Each row of the table below is one of 10 crystals of four elements. The columns give the shear modulus and elastic constant C12, which we calculated with PBE in VASP 6.6.1.

```
crystal	structure	shear modulus (GPa)	C12 (GPa)
SrIn2SbP	P6_3mc	24.3	22
AlGaIn2As4	P-4m2	30.7	23
Mg2HgTe2S	P3m1	14.0	29
Al3Ga2InSb6	P31m	26.6	30
Al2GaInSb4	P-42m	26.1	33
CdHgSeS	P3m1	14.6	40
Li2MnCoP2	P-4m2	49.0	46
YSc2InN4	P4/mmm	116.0	66
Mg4SiSnO8	F-43m	78.0	111
ZrSnPb2O6	P4/mmm	77.9	116
```

The shear modulus and the elastic constant C12 tended to move together. Crystals whose shear modulus was higher mostly had an elastic constant C12 that was higher. The trend breaks for AlGaIn2As4 and CdHgSeS. Although the shear modulus of AlGaIn2As4 is higher (30.7 GPa, compared with 14.6 GPa for CdHgSeS), the elastic constant C12 of AlGaIn2As4 is lower (23 GPa, compared with 40 GPa). The highest shear modulus in the table belonged to YSc2InN4, with 116.0 GPa, and the lowest to Mg2HgTe2S, with 14.0 GPa.